# Computed band gaps for a set of crystals of space group P3m1 that contain oxygen

The following table holds results for 16 crystals of space group P3m1 that contain oxygen, namely their band gaps. These were computed with SCAN in VASP. The crystal structures used here were relaxed beforehand with r2SCAN. Unlike the other columns, the mean atomic mass needs no calculation, since it is fixed by the formula alone.

```
crystal,mean atomic mass (u),band gap (eV)
InCdCuO3,56.46,0.000
LaYO3,55.16,4.309
ZrHfSnO6,53.82,3.204
GaCdCuO3,48.95,0.000
ZrHfGeO6,48.70,2.613
Zn2CdO3,48.53,0.301
LaScO3,46.37,3.029
ScCdCuO3,44.82,0.000
ZrHfSiO6,43.75,2.857
LaAlO3,42.78,1.853
Ga2CO,41.86,0.000
AlCdCuO3,41.82,0.000
Si2GePbO8,38.67,1.252
Si2GeSnO8,31.29,3.233
MgZnO2,30.42,2.238
ZrSi2GeO8,29.00,4.743
```

Although ZrHfGeO6 and Zn2CdO3 are close in mean atomic mass (48.70 u and 48.53 u), their band gap is clearly not the same, at 2.613 eV for ZrHfGeO6 and 0.301 eV for Zn2CdO3. There is no clear connection here between the mean atomic mass and the band gap. If only the 5 crystals that contain cadmium are considered, the mean band gap is 0.060 eV. The remaining crystals give a mean of 2.666 eV.